### Calculated volume per atom and density of states near the Fermi level of crystals of space group P4/mmm that contain nitrogen

Using SIESTA 5.4.2 with PBE, we obtained the volume per atom and density of states near the Fermi level of 13 crystals of space group P4/mmm that contain nitrogen, listed below.

```
crystal  volume per atom (Å³)  DOS within 0.2 eV of the Fermi level (states/eV per atom)
TaVN2                    9.96                                                      0.761
TaRuCN                  10.57                                                      0.679
NbMoCN                  10.71                                                      0.572
TaVCN                   10.06                                                      0.564
TiWN2                   10.00                                                      0.538
NbCrN2                  10.09                                                      0.491
TiTaN2                  10.28                                                      0.465
Sc2CN                   12.17                                                      0.441
TiNbCN                  10.53                                                      0.377
ZrCrN2                  10.98                                                      0.366
HfNbCN                  11.65                                                      0.358
HfTiCN                  11.26                                                      0.310
ZrHfN2                  12.01                                                      0.305
```

At the two ends of the volume per atom range sit Sc2CN, with 12.17 Å³, and TaVN2, with 9.96 Å³. As a general tendency, the density of states near the Fermi level is lower in crystals whose volume per atom is larger. The trend does not hold for TaRuCN and TiWN2. Although TaRuCN has the larger volume per atom (10.57 Å³ versus 10.00 Å³), its density of states near the Fermi level of 0.679 states/eV per atom is higher than the 0.538 states/eV per atom of TiWN2. For the 3 crystals that contain hafnium, the volume per atom averages 11.64 Å³. The other crystals average 10.54 Å³. A similar volume per atom does not mean a similar density of states near the Fermi level: TaRuCN and TiNbCN have 10.57 Å³ and 10.53 Å³, but 0.679 states/eV per atom and 0.377 states/eV per atom.